Calculated substitution energy and maximum gap near the Fermi level of carbon-doped crystals that contain nitrogen

For 11 carbon-doped crystals that contain nitrogen, the substitution energy and maximum gap near the Fermi level were calculated in GPAW at the PBEsol level and are listed in the table.

| crystal | crystal structure | defect | substitution energy (eV) | max. gap near the Fermi level (eV) |
|---|---|---|---|---|
| ScInN2 | P4/mmm | C-doped, cell of 32 atoms | 3.6 | 0.212 |
| ScIn3N4 | P-43m | C-doped, cell of 32 atoms | 3.6 | 0.397 |
| Ge3N4 | I-43d | C-doped, cell of 28 atoms | 2.5 | 0.705 |
| Al2InN3 | P6_3mc | C-doped, cell of 36 atoms | 3.7 | 0.878 |
| Al5InN6 | P3m1 | C-doped, cell of 48 atoms | 3.5 | 0.936 |
| InAlN2 | P3m1 | C-doped, cell of 36 atoms | 3.9 | 1.024 |
| Si3Ge3N8 | C2 | C-doped, cell of 28 atoms | 2.9 | 1.555 |
| Mg4HfN4 | P-43m | C-doped, cell of 36 atoms | 4.2 | 1.618 |
| Al3NO3 | R-3m | C-doped, cell of 28 atoms | 5.0 | 2.180 |
| AlN | wurtzite | C-doped, cell of 36 atoms | 5.0 | 3.339 |
| BN | zinc blende | C-doped, cell of 54 atoms | 4.6 | 3.966 |

The substitution energy and the maximum gap near the Fermi level tend to rise together: where the substitution energy is higher, the maximum gap near the Fermi level is usually larger. C-doped Al2InN3 and C-doped Si3Ge3N8 break the pattern. C-doped Al2InN3 has the higher substitution energy, 3.7 eV to 2.9 eV, but its maximum gap near the Fermi level is smaller, 0.878 eV to 1.555 eV. Only neutral defects are considered. Their energies assume atoms are exchanged with the pure elements.